Calculated band gap and maximum zone-centre phonon frequency without LO shift for crystals that contain gallium

The unnamed code was used with PBEsol to calculate band gap and maximum zone-centre phonon frequency without LO shift. The calculations cover 15 crystals that contain gallium. The table below gives the results.

| crystal | band gap (eV) | max. phonon at Γ, no LO shift (cm⁻¹) |
|---|---|---|
| TaGaO4 (I4_1/amd) | 3.74 | 923.4 |
| AlGa2InO6 (R3) | 2.64 | 669.9 |
| Ga4SeS3 (Pm) | 1.65 | 377.8 |
| AlGaCu2O4 (P-3m1) | 1.37 | 773.8 |
| Al3GaAsP3 (Pmm2) | 1.28 | 453.4 |
| AlGaIn2P4 (P-4m2) | 1.26 | 422.0 |
| Ga3InN4 (P6_3mc) | 1.12 | 660.9 |
| Ga3Fe (P4_2/mnm) | 0.37 | 345.6 |
| Ga3InSb4 (P3m1) | 0.00 | 210.5 |
| Ga2Ni (P-3m1) | 0.00 | 245.8 |
| GaIn3Sb4 (Amm2) | 0.00 | 193.8 |
| GaNi4Ge3 (Im-3m) | 0.00 | 222.1 |
| Ga2In2BiP3 (Cm) | 0.00 | 339.0 |
| Al4GaCu5 (P4/mmm) | 0.00 | 371.8 |
| GaIn3Sb2P2 (Cmm2) | 0.00 | 294.7 |

The maximum zone-centre phonon frequency without LO shift is highest for TaGaO4 (923.4 cm⁻¹) and lowest for GaIn3Sb4 (193.8 cm⁻¹). As a rule, the maximum zone-centre phonon frequency without LO shift is higher in crystals whose band gap is larger.

The tendency does not hold for every pair. For Ga4SeS3, the band gap is larger than for Ga3InN4 (1.65 eV and 1.12 eV), but the maximum zone-centre phonon frequency without LO shift is lower (377.8 cm⁻¹ and 660.9 cm⁻¹). Of the crystals in the table, 3 contain oxygen. Their mean maximum zone-centre phonon frequency without LO shift is 789.0 cm⁻¹. For the rest the mean is 344.8 cm⁻¹.

Whether each crystal can be made is not determined by calculations of this kind. Some are known only on paper.